**Computed values of formation energy and net spin moment per atom for crystals that contain nitrogen**

The table lists the formation energy and net spin moment per atom of 9 crystals that contain nitrogen, all calculated with r2SCAN in the unnamed plane-wave code.

```
crystal            formation energy (eV/atom)  net moment per atom (μB)
MnCu2N2 (P-3m1)                        0.0936                       0.6
Cr2AlN (P6_3/mmc)                     -0.3916                       1.1
VAlAsN (P3m1)                         -0.5192                       0.5
MgVN2 (P3m1)                          -0.9625                       0.2
ZrVN2Cl (I-4m2)                       -1.1420                       0.0
Ti3Cr2N5 (C2/m)                       -1.4824                       0.4
Th2MnN3 (Immm)                        -1.5553                       0.0
Hf2TiCrN4 (P2/m)                      -1.5754                       0.0
ZrTi2VN4 (C2/m)                       -1.7545                       0.2
```

Crystals with a higher formation energy mostly had a larger net spin moment per atom as well. One counterexample was ZrVN2Cl, whose formation energy of -1.1420 eV/atom was higher than that of ZrTi2VN4, at -1.7545 eV/atom. Its net spin moment per atom, 0.0 μB, was nevertheless smaller than the 0.2 μB found for ZrTi2VN4.